Here are 13 films that contain titanium. For each one we give the density of states near the Fermi level and work function, calculated with r2SCAN in GPAW. The geometry of each crystal was relaxed earlier, using PBEsol.

<table>
<tr><th>crystal</th><th>crystal structure</th><th>film</th><th>DOS within 0.2 eV of the Fermi level (states/eV per atom)</th><th>work function (eV)</th></tr>
<tr><td>TiGaN2(001)</td><td>–</td><td>8 Å, Ti at the surface</td><td>0.40</td><td>2.1</td></tr>
<tr><td>LiTiO2(001)</td><td>–</td><td>8 Å, Ti at the surface</td><td>0.22</td><td>2.2</td></tr>
<tr><td>TiN(001)</td><td>rock salt</td><td>16.8 Å</td><td>0.40</td><td>2.7</td></tr>
<tr><td>TiTaNbC3(010)</td><td>Imm2</td><td>8.8 Å</td><td>0.22</td><td>3.6</td></tr>
<tr><td>Hf2TiMoC4(010)</td><td>C2/m</td><td>4.7 Å</td><td>0.47</td><td>3.8</td></tr>
<tr><td>TiTaSi2(010)</td><td>–</td><td>8 Å, Ta at the surface</td><td>0.63</td><td>3.9</td></tr>
<tr><td>TiZn3(111)</td><td>Cu3Au type</td><td>11.1 Å</td><td>0.71</td><td>3.9</td></tr>
<tr><td>ZrTiSi2(100)</td><td>Pmn2_1</td><td>3.7 Å</td><td>0.59</td><td>4.0</td></tr>
<tr><td>TiNbC2(10-10)</td><td>R-3m</td><td>4.5 Å</td><td>0.63</td><td>4.2</td></tr>
<tr><td>Ti2HgSn(110)</td><td>Pmmm</td><td>7.3 Å</td><td>1.11</td><td>4.2</td></tr>
<tr><td>TiAl2(010)</td><td>–</td><td>12 Å, Al at the surface</td><td>0.43</td><td>4.3</td></tr>
<tr><td>Ti2AlGa(110)</td><td>Pmmm</td><td>9.2 Å</td><td>0.97</td><td>4.4</td></tr>
<tr><td>TiNbNi2Si4(100)</td><td>–</td><td>8 Å, Nb at the surface</td><td>0.48</td><td>4.4</td></tr>
</table>

Crystals with a larger work function tend to have a higher density of states near the Fermi level as well. The tendency does not always hold. For TiAl2(010) the work function is 4.3 eV, for TiTaSi2(010) it is 3.9 eV. The density of states near the Fermi level of TiAl2(010) is 0.43 states/eV per atom, which is lower than the 0.63 states/eV per atom of TiTaSi2(010).